### Density, volume per atom and density of states near the Fermi level of crystals that contain silicon

For 10 crystals that contain silicon, the density, volume per atom and density of states near the Fermi level listed here come from calculations with PBEsol, carried out in GPAW.

| crystal | density (g/cm³) | volume per atom (Å³) | DOS within 0.2 eV of the Fermi level (states/eV per atom) |
|---|---|---|---|
| SiGe4Pb3 (P-43m) | 6.8 | 28.6 | 0.13 |
| Si7C (Amm2) | 2.5 | 17.3 | 0.11 |
| Si5C (Imm2) | 2.6 | 16.3 | 0.08 |
| HfVSi (P4/nmm) | 9.1 | 15.6 | 0.45 |
| Ta2W2Si3Ge (Pmm2) | 12.0 | 15.3 | 0.53 |
| NiIr2Mo2Si4 (P3m1) | 9.1 | 15.2 | 0.48 |
| ZrV2Si2 (I4/mmm) | 5.5 | 15.0 | 0.55 |
| Co2RuSi6 (Immm) | 5.4 | 13.3 | 0.44 |
| VSi3 (Pm-3n) | 4.2 | 13.2 | 0.59 |
| Co5PdSiGe2 (Amm2) | 8.8 | 12.0 | 0.88 |

- At one end of the range stands Co5PdSiGe2, whose density of states near the Fermi level of 0.88 states/eV per atom is the highest here. At the other end is Si5C, with 0.08 states/eV per atom.
- In most cases, the crystals with the larger volume per atom turn out to be the ones with the lower density of states near the Fermi level.
- Not every crystal follows suit. Although Ta2W2Si3Ge exceeds Co2RuSi6 in volume per atom, with 15.3 Å³ against 13.3 Å³, its density of states near the Fermi level of 0.53 states/eV per atom is higher than that of Co2RuSi6, which is 0.44 states/eV per atom.

Calculations of this kind cannot tell whether all of these crystals can actually be made, and some of them exist only on paper.